We calculate the volume per atom and density of 10 crystals of space group P-3m1 that contain nitrogen with PBEsol, using VASP 6.6.1, and collect the results below.

| crystal | volume per atom (Å³) | density (g/cm³) |
|---|---|---|
| Al2BN3 | 7.3 | 4.1 |
| Cr2Mo2CN3 | 9.0 | 8.1 |
| ZrV2N3 | 9.5 | 6.8 |
| NbMo2N3 | 10.1 | 9.0 |
| Hf3Nb2SiN6 | 10.5 | 11.0 |
| Sc5VN6 | 10.6 | 4.7 |
| HfTa2CN2 | 10.9 | 14.7 |
| Zr2MoN3 | 11.1 | 8.0 |
| Zr3HfN4 | 11.7 | 9.0 |
| YSc5N6 | 11.7 | 4.7 |

In this set the density does not follow the volume per atom in any clear way. Mean atomic mass divided by volume per atom gives the density. A factor of 1.6605 turns u per Å³ into g/cm³. Similar volumes per atom, 10.5 Å³ for Hf3Nb2SiN6 and 10.6 Å³ for Sc5VN6, go with distinct densities, 11.0 g/cm³ and 4.7 g/cm³.